Bulk modulus, formation energy and shear modulus in a set of crystals of four elements

The bulk modulus, formation energy and shear modulus tabulated here were calculated for 15 crystals of four elements. The calculations used SevenNet-0 and were run in SevenNet 0.13.0.

| crystal | bulk modulus (GPa) | formation energy (eV/atom) | shear modulus (GPa) |
|---|---|---|---|
| K2Na3Ag3Se4 (Cm) | 19.45 | −0.77 | 8.99 |
| Na4CuAuP2 (C2/m) | 36.88 | −0.46 | 14.58 |
| Li2VCoS4 (C2/m) | 54.37 | −0.89 | 22.51 |
| Al2In3As4P (Imm2) | 53.62 | −0.34 | 23.36 |
| NiPdSiGe (P2_1/m) | 138.37 | −0.46 | 25.92 |
| Si6GeSnO16 (C2) | 14.44 | −2.50 | 28.41 |
| Hf4Ni4SiPb3 (P-43m) | 138.71 | −0.39 | 36.00 |
| ScTiBi2O6 (R3) | 97.70 | −2.25 | 36.41 |
| Hf3Co4Ni2Si6 (F222) | 175.38 | −0.79 | 47.36 |
| KNaGa2O4 (P-1) | 113.45 | −1.75 | 48.71 |
| Co3Ru3WMo (P3m1) | 290.17 | −0.05 | 55.65 |
| Ta3Nb3As2P4 (Imm2) | 170.90 | −0.79 | 61.20 |
| Ta5CrSi3C3 (Cm) | 213.54 | −0.41 | 62.81 |
| BaGe2PbO6 (P4/mmm) | 147.41 | −1.73 | 86.88 |
| Hf2Ti3C2N3 (Cm) | 258.77 | −1.48 | 131.11 |

At 131.11 GPa, the shear modulus of Hf2Ti3C2N3 exceeds that of every other entry, and at 8.99 GPa, the shear modulus of K2Na3Ag3Se4 is below all the rest. On balance, a higher shear modulus goes with a higher bulk modulus in this set. One departure from the trend involves Si6GeSnO16 and Li2VCoS4. The shear modulus is 28.41 GPa for Si6GeSnO16 and 22.51 GPa for Li2VCoS4, whereas the bulk modulus is 14.44 GPa and 54.37 GPa respectively, so the bulk modulus of Si6GeSnO16 is lower despite its higher shear modulus. If the table is divided according to whether the crystals contain hafnium, the 3 that do have a mean shear modulus of 71.49 GPa and the rest 39.62 GPa.